In the table below, 7 crystals of space group P3m1 are listed together with their elastic constant C13, Debye temperature and formation energy, which were calculated with r2SCAN using the unnamed code. Calculations of this kind do not show whether all of these crystals can be made, and some of them exist only on paper.

```
crystal     C13 (GPa)  elastic Debye temperature (K)  formation energy (eV/atom)
Hg4TeSe3         32.6                         136.91                     -0.2238
Al2InBiAs2       32.7                         240.86                     -0.2810
Al3CoCu          62.4                         600.82                     -0.3874
ZnCdHgTe3        27.9                         166.03                     -0.4221
Zn5CdTe5S        29.1                         218.75                     -0.5725
HfMoN           150.3                         457.11                     -0.8463
Zr2NbCN2        175.0                         700.12                     -1.4853
```

In this set, the elastic constant C13 is highest for Zr2NbCN2 and lowest for ZnCdHgTe3, with values of 175.0 GPa and 27.9 GPa. A higher Debye temperature tends to go with a higher elastic constant C13 in this table. This does not hold for Al3CoCu and HfMoN. The Debye temperature of Al3CoCu is higher (600.82 K against 457.11 K), but its elastic constant C13 is lower (62.4 GPa against 150.3 GPa).